**Calculated formation energy, lattice parameter a and density of crystals of space group P-4m2**

For 6 crystals of space group P-4m2, the formation energy, lattice parameter a and density were calculated with N12, using VASP. The values are collected below. Mean atomic masses are given for comparison. They follow from the formula and are not an output of the calculations.

| crystal | mean atomic mass (u) | formation energy (eV/atom) | a (Å) | density (g/cm³) |
|---|---|---|---|---|
| In3AuP2Te2 | 107.32 | -0.147 | 4.30 | 6.20 |
| In3AgP2Te2 | 96.18 | -0.173 | 4.29 | 5.53 |
| NaIn3P2Te2 | 85.57 | -0.303 | 4.27 | 4.63 |
| KIn3P2Te2 | 87.59 | -0.315 | 4.29 | 4.43 |
| LiIn3P2Te2 | 83.57 | -0.333 | 4.26 | 4.90 |
| InCuSe2 | 84.08 | -0.380 | 4.11 | 5.74 |

Of the crystals in the table, In3AuP2Te2 has the largest lattice parameter a, 4.30 Å, and InCuSe2 the smallest, 4.11 Å. The lattice parameter a and the mean atomic mass tend to go together. A larger lattice parameter a usually comes with a higher mean atomic mass. Compare LiIn3P2Te2 and InCuSe2: the lattice parameter a is 4.26 Å for LiIn3P2Te2 and 4.11 Å for InCuSe2, while the mean atomic mass is 83.57 u and 84.08 u. So here the larger lattice parameter a goes with the lower mean atomic mass. Down the group, the lattice parameter a grows step by step: LiIn3P2Te2 4.26 Å, NaIn3P2Te2 4.27 Å, KIn3P2Te2 4.29 Å. Not all of these crystals are necessarily possible to make. The calculations do not settle that, and some exist only on paper.